This table lists 7 crystals that contain cadmium. For each one it gives the band gap, formation energy and volume per atom. All values were calculated with r2SCAN+rVV10+SOC in the unnamed plane-wave code.

| crystal | structure | band gap (eV) | formation energy (eV/atom) | volume per atom (Å³) |
|---|---|---|---|---|
| CdPbAs2 | I-42d | 0.00 | -0.0113 | 29.4 |
| Cd2TeSe | R3m | 0.37 | -0.5934 | 31.4 |
| Cd2TeSe | P3m1 | 0.39 | -0.5918 | 31.4 |
| Cd2TeSe | P-4m2 | 0.70 | -0.5978 | 31.4 |
| Cd3Te2Se | I-4m2 | 0.77 | -0.5653 | 32.4 |
| CdPbPF | P4/nmm | 0.80 | -0.8800 | 19.8 |
| CaCdPF | P4/nmm | 1.65 | -1.9606 | 18.1 |

- The formation energy and the band gap mostly pull in opposite directions. The crystals with the higher formation energy tend to have the smaller band gap.
- Here's an exception. The formation energy of Cd3Te2Se, -0.5653 eV/atom, is higher than the -0.5934 eV/atom of Cd2TeSe (R3m). Even so, the band gap of Cd3Te2Se is larger: 0.77 eV, where Cd2TeSe (R3m) has 0.37 eV.
- For the band gap, the two ends are CaCdPF at 1.65 eV and CdPbAs2 at 0.00 eV.